**Young's modulus and volume per atom of crystals that contain aluminium**

Listed here are 11 crystals that contain aluminium with their Young's modulus and volume per atom, calculated with SevenNet-l3i5 in SevenNet. The mean atomic mass follows directly from the formula and was not calculated.

```
crystal        structure  mean atomic mass (u)  Young's modulus (GPa)  volume per atom (Å³)
AlTlSb2            P-4m2                   119                     29                 34.26
AlNiRu2          Heusler                    72                    158                 12.98
TaNbAl2Pb4O12     I4/mmm                    67                    235                 12.64
Al5Cu2Ag2Rh           Cm                    58                     87                 15.90
AlAuSb4O12          P2/m                    50                     88                 12.52
Al2TlCuO4          P-6m2                    48                    152                 11.81
Al2GaInP4           P3m1                    45                     93                 22.13
TiAl5CoMo         P4/mmm                    42                     64                 14.76
Y2ScAlN4          I4/mmm                    38                    275                 12.81
Sc2AlGa3N6          P2/m                    34                    250                 10.24
Mg3Al2Si3N8           Pm                    20                    237                 10.85
```

- The volume per atom tends to fall as the Young's modulus rises.
- The tendency does not hold for AlNiRu2 and AlAuSb4O12. Although the Young's modulus of AlNiRu2 is higher (158 GPa against 88 GPa), its volume per atom is larger (12.98 Å³ against 12.52 Å³).
- Crystals that contain nitrogen (3 of them) have a mean Young's modulus of 254 GPa, compared with 113 GPa for the others.
- Y2ScAlN4 has the highest Young's modulus, at 275 GPa, and AlTlSb2 the lowest, at 29 GPa.